The table below lists the estimated Vickers hardness, transverse speed of sound and longitudinal speed of sound of 10 crystals of space group R3m, calculated with r2SCAN in VASP.

```
crystal    estimated Vickers hardness (GPa)  transverse speed of sound (km/s)  longitudinal speed of sound (km/s)
Ga2In5As7                               4.6                              2.37                                4.29
Si6GeSn                                 8.9                              4.16                                6.93
GaBP2                                  12.8                              4.76                                7.78
InAlSb2                                 4.1                              2.34                                4.14
InBP2                                   7.8                              3.47                                6.08
InBAsP                                  7.6                              3.19                                5.53
GaInP2                                  6.5                              3.11                                5.46
GaAlP2                                  8.3                              4.13                                7.11
AlBP2                                  11.9                              5.51                                9.11
Al2SbAs                                 5.6                              3.06                                5.34
```

There is a broad tendency for a higher estimated Vickers hardness to go with a higher transverse speed of sound. Compare GaBP2 with AlBP2: the former has the higher estimated Vickers hardness, at 12.8 GPa against 11.9 GPa, but its transverse speed of sound of 4.76 km/s is lower than the 5.51 km/s of AlBP2.